# Calculated outward shift of the neighbours and maximum gap near the Fermi level for point defects in crystals that contain silicon

For 13 point defects in crystals that contain silicon, we calculated the outward shift of the neighbours and maximum gap near the Fermi level with PBEsol, using VASP 6.6.1. The results are collected in the following table.

```
crystal    crystal structure                                             defect  mean outward shift of neighbours (Å)  max. gap near the Fermi level (eV)
In2SiGeO7                 Cm          O vacancy (site 3 of 5), cell of 32 atoms                                 -0.37                                 2.4
MgSiO3                  Pnma                       Mg vacancy, cell of 39 atoms                                  0.07                                 5.6
Si2GeN4                   Pm  Si-on-Ge antisite (site 2 of 2), cell of 28 atoms                                 -0.07                                 3.7
Si3Ge3N8                  Pm          N vacancy (site 3 of 8), cell of 27 atoms                                 -0.08                                 1.0
Si4GeSnN8                 Pm  Ge-on-Si antisite (site 3 of 4), cell of 28 atoms                                  0.08                                 2.7
Si4SnC5                 P3m1   Si-on-C antisite (site 2 of 5), cell of 40 atoms                                  0.23                                 0.2
Si3GeO8                   C2  Ge-on-Si antisite (site 2 of 2), cell of 24 atoms                                  0.12                                 4.5
TiSiO4                 F-43m                       Ti vacancy, cell of 23 atoms                                  0.13                                 2.8
HfSi3O8                 C2/m  Hf-on-Si antisite (site 1 of 2), cell of 24 atoms                                  0.17                                 4.2
SiC                     P3m1          C vacancy (site 2 of 5), cell of 39 atoms                                  0.00                                 0.6
SiO2                      P1          O vacancy (site 4 of 8), cell of 23 atoms                                 -0.21                                 4.9
Zn2SiO4                I-42d                       Si vacancy, cell of 27 atoms                                  0.16                                 2.0
SiGeO4                  P2_1                Si-on-Ge antisite, cell of 24 atoms                                 -0.12                                 4.4
```

If you sort the crystals by maximum gap near the Fermi level, the outward shift of the neighbours does not rise or fall in any clear pattern.